# Calculated maximum atomic spin moments of crystals that contain oxygen

What follows is a table of maximum atomic spin moments for 15 crystals that contain oxygen, computed with SIESTA at the AM05 level. The column with the mean atomic mass is taken from the formula of each crystal rather than from the calculations.

```
crystal     structure  mean atomic mass (u)  max. spin moment of an atom (μB)
NiO              R-3m                    37                              1.19
Na2LiOs2O6        R-3                    48                              0.20
Fe2RuBiO6          R3                    52                              3.59
Sr2TaRuO6      P4/mmm                    55                              0.71
Zn4CuO5         I-4m2                    41                              0.00
GeNi2O4         I-42m                    36                              1.54
Sr2RuSnO6      P4/mmm                    49                              0.00
V2HgP4O14         P-1                    31                              1.47
VBO3             R-3c                    22                              1.90
HfTiTaNbO8        P-1                    52                              0.30
Al2RuBiO6          R3                    46                              0.76
MgCu2O3        Cmc2_1                    33                              0.00
MnPbO4           Cmmm                    54                              2.67
Sr4WMoO8         Cmmm                    54                              0.00
NbCrS2O10          P4                    26                              2.42
```

For the 3 crystals that contain strontium, the mean maximum atomic spin moment comes to 0.24 μB, against 1.34 μB for the other entries. The mean atomic masses do not follow the maximum atomic spin moments in any clear way across this set.

It should be kept in mind that calculations like these cannot tell whether all of the crystals can be made, and some of them have so far existed only on paper.